I used UPET with PET-OMat-S to calculate the formation energy, Young's modulus and elastic constant C11 for 15 crystals of four elements. The table gives the values I obtained.

```
crystal      structure  formation energy (eV/atom)  Young's modulus (GPa)  C11 (GPa)
Zr4Nb2C3N3       P-3m1                      -1.211                  377.0        445
Ti2CrC2N          I4mm                      -0.811                  376.9        448
VW2Si5Ge          I4mm                      -0.299                  343.6        318
CoCuRhMo         I-4m2                       0.084                  204.9        286
Mn6Ga2CN        P4/mmm                      -0.262                  197.4        296
Ti6AlBSb           P-6                      -0.439                  187.9        218
HfMn6Ge2Sn4     P6/mmm                      -0.189                  178.1        213
HfTaRu4Si4      P4/mmm                      -0.529                  176.3        291
LiMg4B3N6        Im-3m                      -0.812                  129.3        199
CoNiSi2Ge2         R3m                      -0.255                   99.9        185
Ga2InSbP2        I-4m2                      -0.219                   83.5        108
CaTiCuH6         F-43m                      -0.058                   64.1         88
Zn2NiAuGe2         R3m                      -0.135                   51.7        116
Cu2PbPN         P4/mmm                       0.480                   47.0        213
LaLuCrGa6        F-43m                      -0.424                   45.7        163
```

When I compared the elastic constant C11 with the Young's modulus, a higher elastic constant C11 was most of the time linked to a higher Young's modulus. I noticed at least one case that does not fit. With 213 GPa, the elastic constant C11 of Cu2PbPN is higher than the 108 GPa of Ga2InSbP2, but the Young's modulus of Cu2PbPN is lower, at 47.0 GPa against 83.5 GPa. The mean elastic constant C11 is 396 GPa among the 3 crystals that contain carbon and 200 GPa among those that do not. The elastic constant C11 ranges from 88 GPa for CaTiCuH6 to 448 GPa for Ti2CrC2N.